**Values of band gaps calculated for crystals with the fluorite structure that contain bromine**

For 7 crystals with the fluorite structure that contain bromine, the band gaps given below were calculated with PBEsol in Quantum ESPRESSO 7.5. The mean atomic mass is not a calculated result but follows directly from the chemical formula.

\begin{tabular}{lrr}
\hline
crystal & mean atomic mass (u) & band gap (eV) \\
\hline
CaBr2 & 66.63 & 3.691 \\
TiBr2 & 69.22 & 0.722 \\
SrBr2 & 82.48 & 4.131 \\
ZrBr2 & 83.68 & 0.000 \\
CdBr2 & 90.74 & 0.242 \\
BaBr2 & 99.05 & 4.555 \\
PbBr2 & 122.34 & 2.604 \\
\hline
\end{tabular}

The band gap ranges from 0.000 eV for ZrBr2 to 4.555 eV for BaBr2. No consistent trend links the mean atomic mass to the band gap here. The crystals CaBr2 3.691 eV, SrBr2 4.131 eV, BaBr2 4.555 eV differ only in one element, taken from successive rows of the same group, and their band gap increases throughout.